### Calculated maximum gap near the Fermi level, outward shift of the neighbours and maximum shift of a host atom of point defects in crystals that contain germanium

Below are the maximum gap near the Fermi level, outward shift of the neighbours and maximum shift of a host atom of 11 point defects in crystals that contain germanium. All values come from calculations with PBE in GPAW.

| crystal | crystal structure | defect | max. gap near the Fermi level (eV) | mean outward shift of neighbours (Å) | max. shift of a host atom (Å) |
|---|---|---|---|---|---|
| Si5Ge6Sn | Cm | Sn-on-Si antisite (site 4 of 5), cell of 36 atoms | 0.314 | 0.166 | 0.171 |
| Si3Ge3N8 | Pm | Ge vacancy (site 1 of 3), cell of 27 atoms | 2.189 | -0.030 | 0.205 |
| Si3Ge | R3m | Si-on-Ge antisite, cell of 28 atoms | 0.642 | -0.044 | 0.044 |
| Ge2SiN4 | R3m | N vacancy (site 3 of 4), cell of 27 atoms | 1.021 | -0.007 | 0.168 |
| Ge3SnTe3Se | P1 | Ge vacancy (site 3 of 3), −1% biaxial strain in the (001) plane, cell of 31 atoms | 0.238 | 0.026 | 0.249 |
| Si9Ge | Cm | Ge-on-Si antisite (site 7 of 9), cell of 30 atoms | 0.710 | 0.043 | 0.045 |
| Si3Ge5 | P3m1 | Ge-on-Si antisite (site 2 of 3), cell of 32 atoms | 0.301 | 0.038 | 0.047 |
| MgGeP2 | I-42d | Ge vacancy, cell of 31 atoms | 0.902 | -0.697 | 1.705 |
| SiGe4 | C2/m | Si-on-Ge antisite (site 3 of 4), cell of 30 atoms | 0.296 | -0.045 | 0.047 |
| Ge2TeS | Cm | S-on-Ge antisite (next to 2 S and 1 Te), cell of 36 atoms | 0.272 | 0.333 | 0.569 |
| GeS | – | Ge vacancy, sheet, cell of 31 atoms | 1.478 | 0.135 | 0.402 |

The outward shift of the neighbours ranges from -0.697 Å for the Ge vacancy in MgGeP2 to 0.333 Å for the S-on-Ge antisite in Ge2TeS. For these crystals, knowing the outward shift of the neighbours says little about the maximum gap near the Fermi level.